## Point defects in crystals that contain oxygen and their maximum gap near the Fermi level, maximum atomic spin moment and substitution energy

Each row is one of 10 point defects in crystals that contain oxygen. The columns give the maximum gap near the Fermi level, maximum atomic spin moment and substitution energy. These were calculated in the unnamed plane-wave code with PBEsol.

| crystal | crystal structure | defect | max. gap near the Fermi level (eV) | max. spin moment of an atom (μB) | substitution energy (eV) |
|---|---|---|---|---|---|
| Si2N2O | Cmc2_1 | H-doped, cell of 60 atoms | 2.9 | 0.1 | 6.62 |
| Al3GaO6 | Cm | Zn-doped, cell of 30 atoms | 3.7 | 0.1 | 6.06 |
| MgO | rock salt | N-doped, cell of 32 atoms | 3.9 | 0.5 | 6.06 |
| SiO2 | C222_1 | Ga-doped, cell of 36 atoms | 5.3 | 0.1 | 5.79 |
| SnO2 | P4_2/mnm | N-doped, cell of 48 atoms | 0.9 | 0.7 | 4.58 |
| LaSc2RuO6 | R3 | N-doped, cell of 40 atoms | 0.8 | 0.8 | 3.25 |
| Ba3V2O8 | R-3m | Hf-doped, cell of 26 atoms | 3.3 | 0.3 | 2.02 |
| ZnH2O2 | – | Ni-doped, sheet, cell of 45 atoms | 1.2 | 1.6 | 1.64 |
| MgMn4O6 | P-1 | Cr-doped, cell of 33 atoms | 0.4 | 3.6 | -0.25 |
| LiO | P6_3/mmc | Be-doped, cell of 32 atoms | 2.0 | 0.4 | -1.03 |

The maximum gap near the Fermi level ranges from 0.4 eV for Cr-doped MgMn4O6 to 5.3 eV for Ga-doped SiO2. The maximum gap near the Fermi level and the maximum atomic spin moment tend to move in opposite directions. A larger maximum gap near the Fermi level mostly goes with a smaller maximum atomic spin moment. Compare N-doped MgO and H-doped Si2N2O. N-doped MgO has a larger maximum gap near the Fermi level, 3.9 eV against 2.9 eV. Yet its maximum atomic spin moment is larger, 0.5 μB against 0.1 μB.

All defects are neutral. Atoms are exchanged with the pure elements.